### Log entry: formation energy, volume per atom and maximum atomic spin moment of crystals of space group P4/mbm

The numbers in this table are calculated, not measured: formation energy, volume per atom and maximum atomic spin moment for 7 crystals of space group P4/mbm, from PBE runs in VASP. Mean atomic mass is worked out from the formula, not computed in the runs. With PBE, volumes tend to be a little larger than measured, so densities end up a little too low.

| crystal | mean atomic mass (u) | formation energy (eV/atom) | volume per atom (Å³) | max. spin moment of an atom (μB) |
|---|---|---|---|---|
| Mg2BeCo5B2 | 37.39 | −0.24 | 10.1 | 0.0 |
| Mg2Ni5GeB2 | 43.63 | −0.35 | 11.2 | 0.0 |
| Sc2InFe2 | 63.28 | −0.18 | 18.0 | 2.0 |
| CaCd2Co9 | 66.27 | 0.10 | 13.9 | 1.7 |
| Y2Ni2Pd | 80.32 | −0.56 | 18.6 | 0.0 |
| Ta3Co5C2 | 86.15 | −0.05 | 11.5 | 0.7 |
| La7Mn2Zn | 114.76 | 0.07 | 30.2 | 2.8 |

In most cases the crystal with the higher formation energy also has the larger maximum atomic spin moment. CaCd2Co9 and Sc2InFe2 don't fit this. The formation energy of CaCd2Co9 is higher (0.10 eV/atom vs. −0.18 eV/atom), but its maximum atomic spin moment of 1.7 μB is smaller than the 2.0 μB of Sc2InFe2.